### Crystals of space group P-4m2 that contain oxygen: minimum direct gaps

The table lists the minimum direct gaps of 8 crystals of space group P-4m2 that contain oxygen, as calculated with HSE03 in the unnamed code. The calculations were done on structures that had previously been relaxed with PBEsol. No calculation is needed for the mean atomic mass, which is given by the formula.

| crystal | minimum direct gap (eV) | mean atomic mass (u) |
|---|---|---|
| ZnCdO2 | 1.25 | 52.4 |
| LaNbO4 | 3.22 | 49.3 |
| LuNbO4 | 3.25 | 55.3 |
| CaZnO2 | 3.30 | 34.4 |
| ScNbO4 | 3.35 | 33.6 |
| NbAlO4 | 3.43 | 30.6 |
| MgZnO2 | 3.46 | 30.4 |
| ZrTiO4 | 3.77 | 33.8 |

The minimum direct gap of ZrTiO4, 3.77 eV, is the largest value in the table. At the other end, 1.25 eV is obtained for ZnCdO2. Minimum direct gap and mean atomic mass tend to run in opposite directions: where the minimum direct gap is larger, the mean atomic mass is mostly lower. An exception is found for ZrTiO4 and NbAlO4: the minimum direct gap of ZrTiO4 is larger (3.77 eV against 3.43 eV), yet its mean atomic mass is higher (33.8 u against 30.6 u).